Table of mean nearest-neighbour distance and density for crystals that contain arsenic

The table below lists the mean nearest-neighbour distance and density of 10 crystals that contain arsenic. All values were calculated with revTPSS in VASP.

| crystal | structure | mean nearest-neighbour distance (Å) | density (g/cm³) |
|---|---|---|---|
| Al3GaB2As6 | P31m | 2.240 | 4.4 |
| GaAlAs2 | P3m1 | 2.456 | 4.5 |
| In4AsP3 | Amm2 | 2.574 | 4.9 |
| AlGa2Sb2As | P3m1 | 2.557 | 5.0 |
| In4As3P | P-43m | 2.608 | 5.3 |
| GaInSbAs | R3m | 2.555 | 5.5 |
| CdSnAs2 | I-42d | 2.637 | 5.6 |
| CaAgAs | P-62m | 2.823 | 5.9 |
| ZrRuAs | P-62m | 2.597 | 9.1 |
| TaAs | WC type | 2.607 | 12.4 |

Where the density is higher, the mean nearest-neighbour distance is usually larger too. The tendency does not hold for GaInSbAs and In4AsP3. Although the density is higher for GaInSbAs, at 5.5 g/cm³ compared with 4.9 g/cm³, its mean nearest-neighbour distance of 2.555 Å is smaller than the 2.574 Å of In4AsP3. A further exception appears when ZrRuAs is compared with In4As3P. Here ZrRuAs shows the higher density (9.1 g/cm³ against 5.3 g/cm³). Yet its mean nearest-neighbour distance of 2.597 Å is smaller than the 2.608 Å found for In4As3P. Of the crystals in the table, 4 contain gallium. Their density averages 4.8 g/cm³, against 7.2 g/cm³ for the others. Among these crystals, TaAs reaches the highest density. The crystal with the lowest density is Al3GaB2As6.